For 7 point defects in crystals that contain tin, the outward shift of the neighbours, maximum gap near the Fermi level, maximum shift of a host atom and defect formation energy were calculated with PBEsol in GPAW 26.7.0. The results are given below.

```
crystal	crystal structure	defect	mean outward shift of neighbours (Å)	max. gap near the Fermi level (eV)	max. shift of a host atom (Å)	defect formation energy (eV)
Sn2SeS3	Imm2	S-on-Se antisite, cell of 24 atoms	-0.01	0.65	0.026	-0.2
SiGe2Sn	I-42d	Si-on-Ge antisite, −3% biaxial strain in the (001) plane, cell of 32 atoms	-0.03	0.24	0.040	0.0
Si2GeSnC4	Pm	Ge-on-Sn antisite, cell of 32 atoms	-0.12	1.05	0.126	-1.4
Si4Ge3Sn	Pmm2	Ge-on-Sn antisite, cell of 32 atoms	-0.13	0.38	0.130	-0.3
SnSeS	R3m	S-on-Sn antisite (site 1 of 2), cell of 24 atoms	-0.10	0.40	0.153	2.4
Si2SnC3	P3m1	Si-on-Sn antisite, cell of 54 atoms	-0.19	0.77	0.205	-2.7
Ga4SnSe7	Pc	Se vacancy (site 6 of 7), cell of 23 atoms	-0.40	0.35	0.494	2.1
```

The largest and smallest values of outward shift of the neighbours are found for the S-on-Se antisite in Sn2SeS3 (-0.01 Å) and the Se vacancy in Ga4SnSe7 (-0.40 Å) respectively. Ranked by outward shift of the neighbours, the crystals largely fall in the reverse order in maximum shift of a host atom, but the match is not exact. Compare the S-on-Sn antisite in SnSeS and the Ge-on-Sn antisite in Si2GeSnC4: the outward shift of the neighbours is -0.10 Å for the S-on-Sn antisite in SnSeS and -0.12 Å for the Ge-on-Sn antisite in Si2GeSnC4, so the S-on-Sn antisite in SnSeS has the larger outward shift of the neighbours. Its maximum shift of a host atom is nevertheless larger, at 0.153 Å against 0.126 Å. The defects are neutral, and their energies are for atoms exchanged with the pure elements.